### Calculated values of lattice parameter c and band gap for crystals of space group P4/nmm that contain bromine

For 6 crystals of space group P4/nmm that contain bromine, the lattice parameter c and band gap were calculated with PBE+D3(BJ), using VASP, and are given in the following table.

\begin{tabular}{lrr}
\hline
crystal & c (Å) & band gap (eV) \\
\hline
CaHBr & 7.755 & 3.854 \\
SrHBr & 7.211 & 3.689 \\
GdBrO & 7.932 & 2.858 \\
BiBrO & 8.108 & 2.166 \\
SbBrO & 8.198 & 1.512 \\
CuBr & 5.791 & 0.933 \\
\hline
\end{tabular}

The largest lattice parameter c in the table belongs to SbBrO, with 8.198 Å, and the smallest to CuBr, with 5.791 Å. Within this table, the lattice parameter c and the band gap show no clear relation.